Crystals that contain selenium: elastic constant C44 and formation energy

This table collects calculated elastic constant C44 and formation energy for 6 crystals that contain selenium, obtained with PBE+D3(BJ) in VASP.

```json
[
  {"crystal": "RuSe2 (Pa-3)", "C44 (GPa)": 81.4, "formation energy (eV/atom)": -0.482},
  {"crystal": "BiSbSe3 (R3m)", "C44 (GPa)": 30.1, "formation energy (eV/atom)": -0.334},
  {"crystal": "BeCdSeS (P3m1)", "C44 (GPa)": 22.1, "formation energy (eV/atom)": -0.576},
  {"crystal": "Hf2Se3S (P3m1)", "C44 (GPa)": 13.5, "formation energy (eV/atom)": -1.426},
  {"crystal": "Ga2SeS (P3m1)", "C44 (GPa)": 11.2, "formation energy (eV/atom)": -0.629},
  {"crystal": "Ga3InSe2S2 (P3m1)", "C44 (GPa)": 9.7, "formation energy (eV/atom)": -0.588}
]
```

- The formation energy of BiSbSe3, −0.334 eV/atom, is the highest value in the table, and that of Hf2Se3S, −1.426 eV/atom, is the lowest.
- Crystals with a higher elastic constant C44 mostly have a higher formation energy as well.
- An exception is Hf2Se3S, whose elastic constant C44 of 13.5 GPa is higher than that of Ga3InSe2S2 (9.7 GPa), while its formation energy, −1.426 eV/atom, is lower than that of Ga3InSe2S2, −0.588 eV/atom.